Below, 15 crystals of three elements are compared by their volume per atom, formation energy and maximum atomic spin moment, each calculated with PBE as implemented in VASP 6.6.1.

```
crystal    structure  volume per atom (Å³)  formation energy (eV/atom)  max. spin moment of an atom (μB)
Na3V4Au         Pmmn                 24.47                        0.68                               0.0
LaCr6Sn5        R-3m                 18.16                        0.12                               0.4
Co5Ni5B2       F-43m                  9.95                       −0.05                               1.3
AlNi2Cu3          Pm                 12.04                       −0.06                               0.4
TiNbCo6     P6_3/mmc                 11.98                       −0.19                               0.9
LaV4Al8       I4/mmm                 17.07                       −0.24                               0.0
CoNi2As3      Cmc2_1                 14.16                       −0.29                               0.0
V5Pd9As7        Amm2                 15.68                       −0.33                               1.7
YMn4Al8       I4/mmm                 15.10                       −0.35                               1.8
Al4Ni15Sn     P4/mmm                 11.59                       −0.38                               0.3
Ca4Mn4P3        Cmcm                 19.07                       −0.45                               2.4
Sc5In4Co2       Pbam                 19.96                       −0.46                               0.0
YFe4Si2       Pmn2_1                 13.54                       −0.47                               1.8
HfNi4As2    P4_2/mnm                 13.30                       −0.50                               0.0
ZnCuO2         P-4m2                 12.11                       −0.88                               0.5
```

For these crystals, the maximum atomic spin moment and the volume per atom appear to vary independently of each other.